### Computed formation energies of crystals that contain palladium

Using VASP with PBEsol, we calculated the formation energies of 13 crystals that contain palladium, and the results are collected in the table. Values of mean atomic mass follow from the formula alone. Calculations like these say nothing about whether all the crystals can be made. Some of them exist only on paper.

```
crystal       structure  mean atomic mass (u)  formation energy (eV/atom)
HfCoPdSi2          Cmme                  80.0                       -0.78
Hf2CoPd         Heusler                 130.6                       -0.48
TiV3Co3PdSi4         Pm                  49.7                       -0.69
PdTeSe            P2_13                 104.3                       -0.32
PdPtI4               Pc                 134.8                       -0.40
PdSn          CsCl type                 112.6                       -0.40
Pd8Si3Ge             Pm                  84.0                       -0.70
Pd3Pt2             C2/m                 141.9                       -0.03
Al2Pd9Ge          P-3m1                  90.4                       -0.55
Pd12Sn3Sb          Fmm2                 109.7                       -0.49
NiPd5Ge3           Amm2                  89.9                       -0.54
ZrNi2PdSi4           Pm                  53.4                       -0.55
GaAuPd2        P4_2/mmc                 119.9                       -0.43
```

At -0.03 eV/atom, the formation energy of Pd3Pt2 is the highest listed. HfCoPdSi2 sits at the other end with -0.78 eV/atom. In general, a higher mean atomic mass goes with a higher formation energy in this table. Hf2CoPd and PdTeSe run against this tendency: Hf2CoPd has the higher mean atomic mass of the two (130.6 u against 104.3 u), yet its formation energy is lower (-0.48 eV/atom against -0.32 eV/atom).